Below are 9 ruthenium-doped crystals. For each one, VASP calculations at the HSE06 level give the gap between filled and empty levels and maximum atomic spin moment shown. The crystal structures were relaxed with r2SCAN before these calculations.

```json
[
  {"crystal": "ZnS", "crystal structure": "P6_3mc", "defect": "Ru-doped, cell of 48 atoms", "gap between filled and empty levels (eV)": 0.8, "max. spin moment of an atom (μB)": 1.4},
  {"crystal": "RhBO3", "crystal structure": "R-3c", "defect": "Ru-doped, cell of 40 atoms", "gap between filled and empty levels (eV)": 2.4, "max. spin moment of an atom (μB)": 0.9},
  {"crystal": "PbTiO3", "crystal structure": "P4mm", "defect": "Ru-doped, cell of 40 atoms", "gap between filled and empty levels (eV)": 2.1, "max. spin moment of an atom (μB)": 1.4},
  {"crystal": "LaAlO3", "crystal structure": "R-3c", "defect": "Ru-doped, cell of 40 atoms", "gap between filled and empty levels (eV)": 2.2, "max. spin moment of an atom (μB)": 0.8},
  {"crystal": "Cu2O", "crystal structure": "Pn-3m", "defect": "Ru-doped, cell of 24 atoms", "gap between filled and empty levels (eV)": 0.9, "max. spin moment of an atom (μB)": 2.1},
  {"crystal": "GaSb", "crystal structure": "zinc blende", "defect": "Ru-doped, cell of 32 atoms", "gap between filled and empty levels (eV)": 0.0, "max. spin moment of an atom (μB)": 0.7},
  {"crystal": "WO3", "crystal structure": "P4/ncc", "defect": "Ru-doped, cell of 32 atoms", "gap between filled and empty levels (eV)": 0.8, "max. spin moment of an atom (μB)": 1.2},
  {"crystal": "GaCuSe2", "crystal structure": "I-42d", "defect": "Ru-doped, cell of 32 atoms", "gap between filled and empty levels (eV)": 0.0, "max. spin moment of an atom (μB)": 0.9},
  {"crystal": "ZnTe", "crystal structure": "zinc blende", "defect": "Ru-doped, cell of 32 atoms", "gap between filled and empty levels (eV)": 0.0, "max. spin moment of an atom (μB)": 1.7}
]
```

If you sort by maximum atomic spin moment, the gaps between filled and empty levels come out with no clear pattern.